Listed are 16 films with (0001) faces with their surface energy and mean nearest-neighbour distance, all calculated with MACE-MPA-0 as implemented in MACE.

```
crystal        crystal structure    film  surface energy (J/m²)  mean nearest-neighbour distance (Å)
W4Mo(0001)                  R-3m  18.2 Å                    3.9                               2.6953
ReW4(0001)                  R-3m  13.6 Å                    3.7                               2.6575
Si3N4(0001)               P6_3/m   4.4 Å                    2.6                               1.6728
NbCo3(0001)             P6_3/mmc   4.1 Å                    2.2                               2.4610
GaRu3(0001)             P6_3/mmc  10.8 Å                    2.0                               2.6446
NbSi2(0001)               P6_222  13.1 Å                    2.0                               2.5881
VSi2(0001)                P6_422   6.4 Å                    1.9                               2.4753
GeO2(0001)                P3_121   5.7 Å                    1.5                               1.7127
ScHf3(0001)             P6_3/mmc  10.1 Å                    1.5                               3.0126
Sc2O3(0001)                 R-3c   7.1 Å                    1.2                               2.0416
Sn3N4(0001)               P6_3/m   3.4 Å                    0.8                               2.0627
Gd2O3(0001)                P-3m1   6.0 Å                    0.8                               2.3225
BaPb3(0001)                 R-3m  22.9 Å                    0.3                               3.4068
MoPb2(0001)               P6_422   5.0 Å                    0.1                               2.7632
InCu3O2(0001)               R-3m   9.8 Å                    0.1                               1.9320
GdCl3(0001)               P6_3/m   4.1 Å                    0.0                               2.7560
```

The mean nearest-neighbour distance ranges from 1.6728 Å for Si3N4(0001) to 3.4068 Å for BaPb3(0001). Sorting by mean nearest-neighbour distance does not bring the surface energies into any clear order. W4Mo(0001) and GaRu3(0001) nearly match in mean nearest-neighbour distance, at 2.6953 Å and 2.6446 Å, while their surface energies of 3.9 J/m² and 2.0 J/m² are well apart.